## Crystals of space group P4/mmm with their computed density and volume per atom

We calculated the density and volume per atom for 9 crystals of space group P4/mmm using PET-OMAD-S in UPET, and the results are gathered in the table. Unlike the other columns, the mean atomic mass comes from the formula alone and needs no calculation.

| crystal | mean atomic mass (u) | density (g/cm³) | volume per atom (Å³) |
|---|---|---|---|
| Sc2AlGa | 46.65 | 4.2 | 18.4 |
| TiGaN2 | 36.40 | 6.4 | 9.5 |
| Cs2PtCl4 | 86.10 | 4.0 | 35.7 |
| LaTiSO2 | 50.17 | 5.5 | 15.0 |
| SrCa2BiN | 78.15 | 5.3 | 24.4 |
| TaMo5 | 110.12 | 11.7 | 15.7 |
| CsRbF2 | 64.09 | 4.4 | 24.4 |
| TiNbC2 | 41.20 | 6.5 | 10.5 |
| RuMo | 98.51 | 11.4 | 14.3 |

Of all entries, TaMo5 has the highest density (11.7 g/cm³) and Cs2PtCl4 has the lowest density (4.0 g/cm³). Crystals with a higher density tend to have a smaller volume per atom, though the trend has exceptions. There are exceptions, TaMo5 among them. Its density (11.7 g/cm³) is higher than that of TiGaN2 (6.4 g/cm³), while its volume per atom (15.7 Å³) is larger than that of TiGaN2 (9.5 Å³). Although the atoms of TaMo5 take up more room than those of TiGaN2, they are heavier on average (110.12 u against 36.40 u). As density is mean atomic mass divided by volume per atom, this makes TaMo5 the denser one.